Calculated lattice parameter a and density for crystals of space group P3m1 that contain chlorine

For 6 crystals of space group P3m1 that contain chlorine, the lattice parameter a and density were calculated with PET-OMAD-S. The calculations were done in UPET 0.3.1. The table shows the results. The calculations did not produce the mean atomic mass. It was worked out from the formula.

```
crystal,a (Å),mean atomic mass (u),density (g/cm³)
Zn2Hg2As2BrCl,4.1494,100,6.322
Zn2Hg2Sb2BrCl,4.4211,111,6.163
Zn2Hg2P2BrCl,4.0039,89,6.064
BeCdNCl,3.5823,43,4.125
MgCdAsCl,4.4217,62,3.720
LiCuBrCl,3.8731,46,3.712
```

Of all crystals in the table, MgCdAsCl has the largest lattice parameter a, at 4.4217 Å. BeCdNCl has the smallest lattice parameter a, at 3.5823 Å. The mean atomic mass and the lattice parameter a seem to rise together. There may be exceptions to this. The trend does not hold for Zn2Hg2As2BrCl and MgCdAsCl. Zn2Hg2As2BrCl has a mean atomic mass of 100 u, while MgCdAsCl has 62 u. However, Zn2Hg2As2BrCl has a lattice parameter a of 4.1494 Å, which is smaller than the 4.4217 Å of MgCdAsCl. The crystals Zn2Hg2P2BrCl 4.0039 Å, Zn2Hg2As2BrCl 4.1494 Å, Zn2Hg2Sb2BrCl 4.4211 Å differ in only one element. This element moves down the group, and the lattice parameter a increases each time.